The table lists the c-axis product of resistivity and mean free path and shear modulus of 8 crystals of space group P3m1 that contain nitrogen. We calculate all values with PBEsol in the unnamed plane-wave code.

| crystal | c-axis product of resistivity and mean free path (×10⁻¹⁶ Ω m²) | shear modulus (GPa) |
|---|---|---|
| Ga2InAsN2 | 146.61 | 45 |
| Zr2TaC2N | 13.36 | 182 |
| ZrWN | 12.58 | 124 |
| HfWN | 12.46 | 138 |
| Ta3MoN2 | 9.97 | 116 |
| TiWN | 9.51 | 142 |
| ZrHfCN | 8.16 | 155 |
| HfRuN | 6.27 | 67 |

Zr2TaC2N has the highest shear modulus in the table (182 GPa), and Ga2InAsN2 has the lowest shear modulus (45 GPa). The entries do not reveal a consistent dependence of the c-axis product of resistivity and mean free path on the shear modulus. The shear modulus follows no steady direction through TiWN 142 GPa, ZrWN 124 GPa, HfWN 138 GPa, although only a single element descends its group.